# Crystals that contain gold: calculated density, maximum zone-centre phonon frequency without LO shift and mean nearest-neighbour distance

I calculated the density, maximum zone-centre phonon frequency without LO shift and mean nearest-neighbour distance of 15 crystals that contain gold with PBE in VASP 6.6.1 and list the results in the table below.

```
crystal       structure  density (g/cm³)  max. phonon at Γ, no LO shift (cm⁻¹)  mean nearest-neighbour distance (Å)
LuAuSn     half-Heusler           11.030                                134.22                                2.884
Au2Pb       cubic Laves           14.937                                164.99                                3.035
Cu3AuSO             R3m            6.858                                571.93                                1.952
Mn2ZnAu          P4/mmm           10.191                                212.71                                2.689
AgAuO            P4/mmm           10.761                                412.08                                2.267
YAuO2          P6_3/mmc            7.843                                655.01                                2.100
Li3Au             Fm-3m            5.812                                364.82                                2.724
CuAuSn2            Pnnm            9.541                                195.59                                2.722
LiAu2SbI6          P4/m            5.543                                328.70                                2.971
RbNaAu2         Heusler            6.896                                104.61                                3.400
Mg2InAu            Pmm2            7.081                                251.14                                2.918
In2CuAu           P-3m1            9.544                                190.43                                2.707
InCuAu2          P4/mmm           13.547                                147.06                                2.886
NbAu             P4/mmm           13.357                                137.27                                2.790
LaAu3             Fm-3m           13.339                                117.71                                3.090
```

Across the table, the maximum zone-centre phonon frequency without LO shift and the mean nearest-neighbour distance broadly move in opposite directions. Compare LiAu2SbI6 and In2CuAu. The maximum zone-centre phonon frequency without LO shift of LiAu2SbI6 is higher (328.70 cm⁻¹ against 190.43 cm⁻¹), but its mean nearest-neighbour distance is larger (2.971 Å against 2.707 Å), contrary to the tendency. Au2Pb and LuAuSn form a further counterexample. Here Au2Pb has the higher maximum zone-centre phonon frequency without LO shift, 164.99 cm⁻¹ compared with 134.22 cm⁻¹ for LuAuSn, whereas its mean nearest-neighbour distance, 3.035 Å, is larger than the 2.884 Å found for LuAuSn. Of all entries, YAuO2 has the highest maximum zone-centre phonon frequency without LO shift (655.01 cm⁻¹) and RbNaAu2 the lowest (104.61 cm⁻¹).